Calculations with r2SCAN in the unnamed code provide the density of states near the Fermi level, lattice parameter a and density of 6 crystals of space group I4/mcm that contain silver, which are set out in the table below.

```
crystal  DOS within 0.2 eV of the Fermi level (states/eV per atom)   a (Å)  density (g/cm³)
Th2Ag                                                          1.2  7.6102            11.29
CuAg2                                                          0.3  6.2403             9.79
In2Ag                                                          0.4  6.8525             8.32
Zn2Ag                                                          0.3  6.1173             7.84
CsAgF3                                                         0.2  6.3492             5.64
AgSi2                                                          0.4  6.0636             5.32
```

On the whole, crystals with a higher density also tend to have a larger lattice parameter a, although the tendency is not without exceptions. The comparison between CuAg2 and In2Ag does not fit this picture. The density of CuAg2 is 9.79 g/cm³, higher than the 8.32 g/cm³ of In2Ag, but the lattice parameter a of CuAg2 is smaller, at 6.2403 Å compared with 6.8525 Å. Within this set, Th2Ag has the largest lattice parameter a, at 7.6102 Å, whereas AgSi2 has the smallest lattice parameter a, at 6.0636 Å.